**Results for crystals that contain hydrogen: elastic constant C44 and Debye temperature**

For 7 crystals that contain hydrogen, elastic constant C44 and Debye temperature were calculated with PBEsol using SIESTA 5.4.2. The results are given below.

\begin{tabular}{lrr}
\hline
crystal & C44 (GPa) & elastic Debye temperature (K) \\
\hline
CsSrH3 (cubic perovskite) & 13.8 & 257.9 \\
K2CdH4 (I4/mmm) & 15.2 & 317.1 \\
KH (rock salt) & 10.5 & 322.5 \\
K2ZnH4 (I4/mmm) & 14.5 & 372.7 \\
K2CaH4 (I4/mmm) & 13.4 & 385.4 \\
ScH2F (P4/mmm) & 13.1 & 516.9 \\
LiHO (R3m) & 18.1 & 613.8 \\
\hline
\end{tabular}

Of all entries, LiHO shows the highest Debye temperature (613.8 K) and CsSrH3 the lowest (257.9 K). Elastic constant C44 and Debye temperature show no consistent connection in these data. The mean Debye temperature is 349.4 K among the 4 crystals that contain potassium and 462.9 K among the rest.